Crystals of space group Cmcm, calculated band gap on the k-point mesh and maximum atomic spin moment

The band gap on the k-point mesh and maximum atomic spin moment of 14 crystals of space group Cmcm were calculated with r2SCAN, using VASP 6.6.1, and are given in the table. Geometries come from an earlier relaxation with PBE+U. A gap below 0.1 eV counts as zero. Mean atomic mass is taken from the formula alone.

\begin{tabular}{lrrr}
\hline
crystal & gap on the k-point mesh (eV) & max. spin moment of an atom (μB) & mean atomic mass (u) \\
\hline
CrCu2OF4 & 0.0 & 3.0 & 33.9 \\
GaTlNi2O5 & 0.0 & 1.7 & 52.4 \\
VCrO3F & 0.0 & 2.9 & 28.3 \\
Mg2CoBiO6 & 0.2 & 2.4 & 41.3 \\
Ca3MnOs2O9 & 0.3 & 4.2 & 46.6 \\
Tl2NiF5 & 0.4 & 1.6 & 70.3 \\
K2VF6 & 0.8 & 1.0 & 27.0 \\
KLi2MnO3 & 0.8 & 3.5 & 22.3 \\
K3MnCuO4 & 0.9 & 3.6 & 33.3 \\
BaSr2MnF10 & 0.9 & 3.0 & 39.8 \\
Cs2VF5 & 1.2 & 1.8 & 51.5 \\
KHfCoF7 & 1.7 & 2.8 & 41.0 \\
Na4CoAuO5 & 1.8 & 2.9 & 38.9 \\
HfNiAgF7 & 2.9 & 1.8 & 47.8 \\
\hline
\end{tabular}

Band gap on the k-point mesh averages 0.5 eV over the 8 crystals that contain oxygen and 1.3 eV over the remaining ones. Here band gap on the k-point mesh says little about mean atomic mass.

Some of these crystals exist only on paper, and calculations of this kind do not show which ones can be made.